The values in the table were obtained from PBEsol calculations in FLEUR and cover the density of states near the Fermi level and Fermi velocity of 15 elemental crystals. The crystal structures had been relaxed beforehand with r2SCAN.

<table>
<tr><th>crystal</th><th>structure</th><th>DOS within 0.2 eV of the Fermi level (states/eV per atom)</th><th>mean Fermi velocity (×10⁵ m/s)</th></tr>
<tr><td>Pd</td><td>R-3m</td><td>2.304</td><td>2.307</td></tr>
<tr><td>Zr</td><td>hcp</td><td>1.134</td><td>3.151</td></tr>
<tr><td>Hf</td><td>hcp</td><td>0.828</td><td>3.910</td></tr>
<tr><td>La</td><td>fcc</td><td>1.953</td><td>3.918</td></tr>
<tr><td>Ta</td><td>fcc</td><td>1.228</td><td>5.569</td></tr>
<tr><td>Ru</td><td>fcc</td><td>1.069</td><td>6.834</td></tr>
<tr><td>Li</td><td>R-3m</td><td>0.492</td><td>7.726</td></tr>
<tr><td>Sn</td><td>I4_1/amd</td><td>0.483</td><td>12.568</td></tr>
<tr><td>Au</td><td>R-3m</td><td>0.299</td><td>12.579</td></tr>
<tr><td>In</td><td>Pm-3m</td><td>0.545</td><td>13.243</td></tr>
<tr><td>Si</td><td>Pm-3m</td><td>0.430</td><td>13.330</td></tr>
<tr><td>Ag</td><td>hcp</td><td>0.283</td><td>13.355</td></tr>
<tr><td>Au</td><td>I4/mmm</td><td>0.290</td><td>13.515</td></tr>
<tr><td>Ag</td><td>fcc</td><td>0.270</td><td>13.980</td></tr>
<tr><td>Ga</td><td>fcc</td><td>0.394</td><td>16.064</td></tr>
</table>

Pd gave the highest density of states near the Fermi level of all the crystals listed (2.304 states/eV per atom), and Ag (fcc) gave the lowest density of states near the Fermi level (0.270 states/eV per atom). On the whole, the density of states near the Fermi level was lower where the Fermi velocity was higher, although the tendency was not strict. Ga did not follow this tendency. Its Fermi velocity was higher than that of Ag (hcp) (16.064 ×10⁵ m/s against 13.355 ×10⁵ m/s), yet its density of states near the Fermi level was higher, at 0.394 states/eV per atom against 0.283 states/eV per atom. Although their Fermi velocity was almost equal, at 3.910 ×10⁵ m/s for Hf and 3.918 ×10⁵ m/s for La, the density of states near the Fermi level differed clearly, with 0.828 states/eV per atom for Hf and 1.953 states/eV per atom for La.